Here you find 7 crystals of space group R3m that contain carbon with their volume per atom, formation energy and density, each calculated with r2SCAN in GPAW.

| crystal | volume per atom (Å³) | formation energy (eV/atom) | density (g/cm³) |
|---|---|---|---|
| HfWSiC | 14.28 | −0.318 | 11.70 |
| HfVCN | 10.50 | −1.141 | 10.10 |
| HfTiC | 14.78 | −0.746 | 8.93 |
| TiWSiC | 13.05 | −0.358 | 8.64 |
| ZrVCN | 10.66 | −1.116 | 6.55 |
| Ge2Sn3C3 | 17.62 | 0.740 | 6.33 |
| TiVCN | 9.32 | −1.186 | 5.56 |

As the volume per atom rises, the formation energy tends to rise too. Compare HfTiC and HfWSiC: the volume per atom is 14.78 Å³ for HfTiC and 14.28 Å³ for HfWSiC, while the formation energy is −0.746 eV/atom and −0.318 eV/atom. So HfTiC has the larger volume per atom but a lower formation energy. Take the series TiVCN 9.32 Å³, ZrVCN 10.66 Å³, HfVCN 10.50 Å³: one element moves down its group, and the volume per atom shows no uniform rise or fall.